## Crystals of space group P-6m2: density and shear modulus

This table records the density and shear modulus calculated for 15 crystals of space group P-6m2. UPET was used with PET-MAD-S 1.6 throughout.

| crystal | density (g/cm³) | shear modulus (GPa) |
|---|---|---|
| Cs3IBr2 | 3.680 | 4 |
| Rb4PBr | 3.327 | 5 |
| KSr2AsBr2 | 3.654 | 14 |
| In3Cd2Ag3 | 8.919 | 15 |
| Mg2MoP2F | 3.642 | 32 |
| Ba2Cu2AsP | 5.799 | 36 |
| Zr4CdGeC2 | 6.822 | 60 |
| Sc5GaN6 | 4.040 | 70 |
| Ti4ZnGeC2 | 5.483 | 84 |
| Nb3VC2N2 | 6.448 | 86 |
| NbMo3N4 | 8.857 | 165 |
| ZrTaN2 | 11.129 | 184 |
| HfVN2 | 10.656 | 185 |
| NbW4MoC6 | 12.891 | 209 |
| TaNbVN3 | 10.021 | 229 |

Crystals with a higher shear modulus mostly had a higher density as well. One counterexample was Ti4ZnGeC2, whose shear modulus of 84 GPa was higher than that of In3Cd2Ag3, at 15 GPa. Its density, 5.483 g/cm³, was nevertheless lower than the 8.919 g/cm³ found for In3Cd2Ag3. Averaged over the 3 crystals that contain bromine, the density was 3.554 g/cm³. For the rest it was 7.892 g/cm³.